Cadmium-doped crystals: substitution energy and distance to the site's neighbours

For 8 cadmium-doped crystals, the substitution energy and distance to the site's neighbours were calculated with PBEsol, using the unnamed code, and the results are collected in the following table.

| crystal | crystal structure | defect | substitution energy (eV) | mean distance to neighbours (Å) |
|---|---|---|---|---|
| Si3N4 | P6_3/m | Cd-doped, cell of 42 atoms | 8.3 | 2.07 |
| MnAlFe2 | Immm | Cd-doped, +0.75% biaxial strain in the (100) plane, cell of 32 atoms | 3.1 | 2.52 |
| AlAgS2 | P3m1 | Cd-doped, cell of 36 atoms | 2.5 | 2.61 |
| SrCu2Sb2 | Cmme | Cd-doped, cell of 30 atoms | 1.2 | 2.69 |
| AlGa2SbAs2 | P3m1 | Cd-doped, cell of 24 atoms | 0.8 | 2.62 |
| CuInS2 | P-4m2 | Cd-doped, cell of 32 atoms | 0.3 | 2.50 |
| CaLiSn | P-6m2 | Cd-doped, cell of 36 atoms | −0.2 | 2.85 |
| Ag3Pt | Cu3Au type | Cd-doped, cell of 32 atoms | −0.8 | 2.85 |

The highest substitution energy is found for Cd-doped Si3N4 and the lowest for Cd-doped Ag3Pt. In general, a higher substitution energy goes together with a smaller distance to the site's neighbours. Compare Cd-doped AlAgS2 with Cd-doped CuInS2. The substitution energy is higher for Cd-doped AlAgS2 (2.5 eV, against 0.3 eV), while the distance to the site's neighbours of Cd-doped AlAgS2 is larger (2.61 Å, against 2.50 Å).

Here the defects are neutral, and the energies are for atoms exchanged with the pure elements.